# A table of band gaps for crystals of space group Amm2

Using rSCAN in GPAW, we calculated the band gaps of 11 crystals of space group Amm2, and the results are listed below. The structures used here had been relaxed beforehand with a different method, r2SCAN. Mean atomic mass needs no calculation of the crystal. It is fixed by the formula.

```
crystal,band gap (eV),mean atomic mass (u)
W2Si3Ge,0.0,87.4
Ta2Nb2WMoP6,0.0,84.4
Ba3SrHf2O8,4.1,70.3
ZrTiPb2O6,3.1,64.9
ScNbPb2O6,3.1,64.8
TiFeBi2O6,0.3,61.8
ZrTi9Ge6,0.0,59.9
Ba3SrZr2O8,3.7,57.9
Ba3SrTi2O8,2.3,51.7
TiGeO3,2.2,33.7
Si7Ge,0.7,33.7
```

For these crystals, mean atomic mass and band gap do not follow each other in any clear way. Of the crystals listed, 7 contain oxygen. Their mean band gap is 2.7 eV, while the others have a mean of 0.2 eV. With one element replaced by its heavier group neighbour at each step, the band gap climbs throughout: Ba3SrTi2O8 2.3 eV, Ba3SrZr2O8 3.7 eV, Ba3SrHf2O8 4.1 eV.